Calculated net spin moment per atom and band gap, crystals that contain copper

The following table holds net spin moment per atom and band gap of 6 crystals that contain copper, as computed with r2SCAN+rVV10 in the unnamed code. We take structures that were relaxed beforehand with r2SCAN, not with the method of these calculations. The mean atomic mass follows from the formula of each crystal and is no output of the calculations.

| crystal | structure | mean atomic mass (u) | net moment per atom (μB) | band gap (eV) |
|---|---|---|---|---|
| TiFeCu2Se4 | I-42m | 68.34 | 0.0 | 0.55 |
| FeCu2GeSe4 | I-42m | 71.43 | 0.0 | 0.21 |
| Na4CuPdF8 | P-1 | 29.57 | 0.1 | 1.17 |
| Zn2Ni5Cu | I4/mmm | 60.97 | 0.2 | 0.00 |
| Ti4Al3CoCu8 | P4/mmm | 52.48 | 0.3 | 0.00 |
| NbCoCu | Imma | 71.80 | 0.7 | 0.00 |

The net spin moment per atom and the band gap tend to move in opposite directions: a larger net spin moment per atom usually comes with a smaller band gap. Compare Na4CuPdF8 with FeCu2GeSe4: the net spin moment per atom of Na4CuPdF8 is larger (0.1 μB against 0.0 μB), and still its band gap is larger, at 1.17 eV against 0.21 eV.